The density of states near the Fermi level and defect formation energy of 13 point defects in crystals that contain molybdenum follow. They were calculated with VASP 6.6.1, using r2SCAN.

| crystal | crystal structure | defect | DOS within 0.4 eV of the Fermi level (states/eV per atom) | defect formation energy (eV) |
|---|---|---|---|---|
| ReMo3 | P4/mmm | Mo vacancy (next to 4 Mo and 4 Re), cell of 31 atoms | 0.7 | 2.39 |
| NbMoC2 | P-3m1 | Nb-on-Mo antisite, cell of 36 atoms | 0.6 | -0.76 |
| WMoSiC | P3m1 | W vacancy, cell of 35 atoms | 0.5 | 3.08 |
| Al2WMo5 | P-4m2 | Mo-on-Al antisite, cell of 32 atoms | 0.5 | 1.93 |
| Ti2MoSi2 | P4/mbm | Mo vacancy, cell of 39 atoms | 0.5 | 2.92 |
| Ba2MoO4 | I4/mmm | O vacancy (next to 2 Mo), cell of 34 atoms | 0.5 | 6.23 |
| HfMoN2 | P-6m2 | N vacancy, cell of 35 atoms | 0.4 | 0.99 |
| Ta2WMoC4 | Amm2 | Ta vacancy (site 1 of 2), cell of 23 atoms | 0.4 | 4.75 |
| TaW6Mo | R-3m | Mo-on-W antisite (next to 3 Mo, 1 Ta and 4 W), cell of 32 atoms | 0.4 | -0.03 |
| TaMoN2 | P-6 | Ta vacancy (6-fold site), cell of 35 atoms | 0.4 | 0.92 |
| TaNb2Al12Mo | Pmmm | Mo-on-Nb antisite, cell of 32 atoms | 0.3 | 0.79 |
| Zr3WMo2N6 | R3 | W-on-Mo antisite (site 2 of 2), cell of 36 atoms | 0.3 | 0.64 |
| TaWMo2C4 | P3m1 | Ta vacancy, cell of 31 atoms | 0.2 | 4.20 |

Sorting by density of states near the Fermi level gives no clear order in the defect formation energy. The defect formation energy ranges from -0.76 eV for the Nb-on-Mo antisite in NbMoC2 to 6.23 eV for the O vacancy in Ba2MoO4. The defects are neutral. Their energies refer to atoms exchanged with the pure elements.